The maximum atomic spin moment and maximum gap near the Fermi level in this table were calculated for 7 aluminium-doped crystals that contain oxygen with HSE06@PBE. The calculations were run in GPAW 26.7.0. The crystal structures had been relaxed with r2SCAN before these calculations.

| crystal | crystal structure | defect | max. spin moment of an atom (μB) | max. gap near the Fermi level (eV) |
|---|---|---|---|---|
| GeSnO4 | Pc | Al-doped, cell of 24 atoms | 0.262 | 2.65 |
| Li2GeO3 | Cmc2_1 | Al-doped, cell of 36 atoms | 0.242 | 3.99 |
| Si2GeSnO8 | P1 | Al-doped, cell of 24 atoms | 0.196 | 3.98 |
| CaMgC2O6 | R-3 | Al-doped, cell of 40 atoms | 0.171 | 5.32 |
| K2CdSe2O6 | R-3m | Al-doped, cell of 44 atoms | 0.171 | 4.18 |
| Ge3Sb2O9 | – | Al-doped, sheet, cell of 28 atoms | 0.156 | 4.42 |
| SiGe3O8 | C2 | Al-doped, cell of 24 atoms | 0.129 | 5.04 |

Among these crystals, Al-doped CaMgC2O6 has the largest maximum gap near the Fermi level, at 5.32 eV, and Al-doped GeSnO4 the smallest, at 2.65 eV. In general, the maximum gap near the Fermi level tends to be smaller where the maximum atomic spin moment is larger, though not in every case. Al-doped CaMgC2O6 goes against this trend. Its maximum atomic spin moment is larger than that of Al-doped Ge3Sb2O9, 0.171 μB against 0.156 μB. Yet its maximum gap near the Fermi level is larger, 5.32 eV against 4.42 eV.